**Results for crystals of three elements: density, volume per atom and maximum zone-centre phonon frequency without LO shift**

Calculations with PBE+D3(BJ) in VASP 6.6.1 were carried out for 13 crystals of three elements. The table gives the resulting density, volume per atom and maximum zone-centre phonon frequency without LO shift. Unlike the other columns, the mean atomic mass is derived from the formula alone and was not calculated.

```json
[
  {"crystal": "Zn2SbI (P3m1)", "density (g/cm³)": 5.101, "volume per atom (Å³)": 30.9, "mean atomic mass (u)": 94.86, "max. phonon at Γ, no LO shift (cm⁻¹)": 208.1},
  {"crystal": "Bi2Te2S (R3m)", "density (g/cm³)": 7.669, "volume per atom (Å³)": 30.5, "mean atomic mass (u)": 141.04, "max. phonon at Γ, no LO shift (cm⁻¹)": 199.4},
  {"crystal": "SiPbCl6 (P312)", "density (g/cm³)": 3.142, "volume per atom (Å³)": 29.6, "mean atomic mass (u)": 56.00, "max. phonon at Γ, no LO shift (cm⁻¹)": 380.6},
  {"crystal": "HgPBr (Cm)", "density (g/cm³)": 6.040, "volume per atom (Å³)": 28.5, "mean atomic mass (u)": 103.82, "max. phonon at Γ, no LO shift (cm⁻¹)": 332.0},
  {"crystal": "GaIn3Se4 (P3m1)", "density (g/cm³)": 5.372, "volume per atom (Å³)": 28.2, "mean atomic mass (u)": 91.26, "max. phonon at Γ, no LO shift (cm⁻¹)": 257.6},
  {"crystal": "LiAlBr4 (Cmmm)", "density (g/cm³)": 3.989, "volume per atom (Å³)": 24.5, "mean atomic mass (u)": 58.92, "max. phonon at Γ, no LO shift (cm⁻¹)": 356.3},
  {"crystal": "Al4Se3S (P3m1)", "density (g/cm³)": 3.303, "volume per atom (Å³)": 23.7, "mean atomic mass (u)": 47.11, "max. phonon at Γ, no LO shift (cm⁻¹)": 471.1},
  {"crystal": "ZrTiS4 (P3m1)", "density (g/cm³)": 3.631, "volume per atom (Å³)": 20.4, "mean atomic mass (u)": 44.56, "max. phonon at Γ, no LO shift (cm⁻¹)": 365.0},
  {"crystal": "TiPtS4 (P3m1)", "density (g/cm³)": 5.463, "volume per atom (Å³)": 18.8, "mean atomic mass (u)": 61.86, "max. phonon at Γ, no LO shift (cm⁻¹)": 359.6},
  {"crystal": "NbReS4 (P-6m2)", "density (g/cm³)": 6.343, "volume per atom (Å³)": 17.8, "mean atomic mass (u)": 67.89, "max. phonon at Γ, no LO shift (cm⁻¹)": 417.0},
  {"crystal": "ZnSnO2 (P3m1)", "density (g/cm³)": 5.844, "volume per atom (Å³)": 15.4, "mean atomic mass (u)": 54.02, "max. phonon at Γ, no LO shift (cm⁻¹)": 479.8},
  {"crystal": "GaInN2 (P-4m2)", "density (g/cm³)": 6.524, "volume per atom (Å³)": 13.5, "mean atomic mass (u)": 53.14, "max. phonon at Γ, no LO shift (cm⁻¹)": 605.6},
  {"crystal": "KH2N (P4_2/ncm)", "density (g/cm³)": 1.833, "volume per atom (Å³)": 12.5, "mean atomic mass (u)": 13.78, "max. phonon at Γ, no LO shift (cm⁻¹)": 3346.8}
]
```

As a rule, the crystals whose volume per atom is larger are those whose maximum zone-centre phonon frequency without LO shift is lower. The tendency is not without exceptions. One departure from the trend concerns SiPbCl6 and LiAlBr4. With a volume per atom of 29.6 Å³, SiPbCl6 lies above LiAlBr4 at 24.5 Å³, but its maximum zone-centre phonon frequency without LO shift, 380.6 cm⁻¹, is higher than that of LiAlBr4, 356.3 cm⁻¹. The comparison of Al4Se3S with TiPtS4 gives a further counterexample. Here Al4Se3S has the larger volume per atom (23.7 Å³ versus 18.8 Å³), and its maximum zone-centre phonon frequency without LO shift, at 471.1 cm⁻¹, is nevertheless higher than the value of 359.6 cm⁻¹ for TiPtS4. No crystal in the table exceeds the maximum zone-centre phonon frequency without LO shift of KH2N, which is 3346.8 cm⁻¹, and none falls below that of Bi2Te2S, which is 199.4 cm⁻¹.